Results for germanium interstitials in crystals that contain germanium: gap between filled and empty levels and maximum shift of a host atom

The following table covers 9 germanium interstitials in crystals that contain germanium. It shows their calculated gap between filled and empty levels and maximum shift of a host atom, obtained with PBEsol in Quantum ESPRESSO 7.5.

```
crystal     crystal structure                             defect  gap between filled and empty levels (eV)  max. shift of a host atom (Å)
Si7Ge                     R3m  Ge interstitial, cell of 33 atoms                                       0.0                            1.4
GeSiC2                 P6_3mc  Ge interstitial, cell of 33 atoms                                       0.0                            2.3
Mg2Ge            antifluorite  Ge interstitial, cell of 25 atoms                                       0.0                            0.1
Si3Ge3N8                  P-6  Ge interstitial, cell of 29 atoms                                       0.2                            0.1
HfSi4GeN8                 I-4  Ge interstitial, cell of 29 atoms                                       0.5                            1.2
SiGeSn2O8                  C2  Ge interstitial, cell of 25 atoms                                       1.5                            0.8
Ge2SiN4                    Pm  Ge interstitial, cell of 29 atoms                                       1.5                            2.0
SiGeN2O                    Cm  Ge interstitial, cell of 31 atoms                                       2.0                            0.9
Ba2ZnGe2O7            P-42_1m  Ge interstitial, cell of 25 atoms                                       2.0                            1.5
```

The gap between filled and empty levels does not follow the maximum shift of a host atom in any obvious way. Neither one rises or falls with the other across the table.